## Crystals that contain selenium: densities of states near the Fermi level

The following table gives densities of states near the Fermi level for 12 crystals that contain selenium. These are calculated values, obtained with VASP 6.6.1 at the rSCAN level. All structures were first relaxed at the PBEsol level. The mean atomic mass column comes from the formula alone and involves no calculation.

| crystal | mean atomic mass (u) | DOS within 0.2 eV of the Fermi level (states/eV per atom) |
|---|---|---|
| CdPbTeSe (Amm2) | 132 | 0.09 |
| CsGaSeO (Pmm2) | 74 | 0.15 |
| HfSnSe4 (P-4m2) | 102 | 0.15 |
| CuAsSe2 (P-4m2) | 74 | 0.34 |
| SrSnSe3 (P6_3/mmc) | 89 | 0.35 |
| Pd3TeSe5 (P31m) | 94 | 0.38 |
| GeSnSeC (R3m) | 71 | 0.41 |
| CdHg2TeSe2 (Imm2) | 133 | 0.42 |
| Na6SeC (R-3m) | 29 | 0.45 |
| TaWSe4 (Cmmm) | 113 | 0.63 |
| NbWSe4 (Cmmm) | 99 | 0.66 |
| NbPt2Te2Se4 (C2/m) | 117 | 0.74 |

The highest density of states near the Fermi level belongs to NbPt2Te2Se4 (0.74 states/eV per atom) and the lowest to CdPbTeSe (0.09 states/eV per atom). The density of states near the Fermi level and the mean atomic mass do not appear to be related in any consistent way here.